Computed lattice parameter c, Fermi velocity, density of states near the Fermi level and mean nearest-neighbour distance of crystals of the WC type

The table below covers 9 crystals of the WC type. Its columns give the lattice parameter c, Fermi velocity, density of states near the Fermi level and mean nearest-neighbour distance. None of these values was measured. They come from vdW-DF-C09 calculations in SIESTA 5.4.2.

\begin{tabular}{lrrrr}
\hline
crystal & c (Å) & mean Fermi velocity (×10⁵ m/s) & DOS within 0.2 eV of the Fermi level (states/eV per atom) & mean nearest-neighbour distance (Å) \\
\hline
NiPt & 4.2089 & 2.4 & 1.8 & 2.614 \\
MoC & 2.8184 & 5.6 & 0.2 & 2.188 \\
TaC & 2.8649 & 3.8 & 0.8 & 2.261 \\
TaP & 3.3327 & 3.6 & 0.2 & 2.527 \\
NbC & 2.8678 & 3.7 & 0.8 & 2.265 \\
MoP & 3.1950 & 6.3 & 0.4 & 2.451 \\
WP & 3.2133 & 6.9 & 0.4 & 2.459 \\
RuW & 4.4344 & 5.2 & 0.8 & 2.731 \\
RhW & 4.4188 & 4.9 & 0.8 & 2.727 \\
\hline
\end{tabular}

Of all crystals here, RuW has the largest lattice parameter c: 4.4344 Å. MoC has the smallest lattice parameter c: 2.8184 Å. Sort the crystals by the mean nearest-neighbour distance, and you get exactly the same order as by the lattice parameter c. There is no exception. The mean lattice parameter c is 2.8504 Å for the 3 crystals that contain carbon. It is 3.8005 Å for all the others.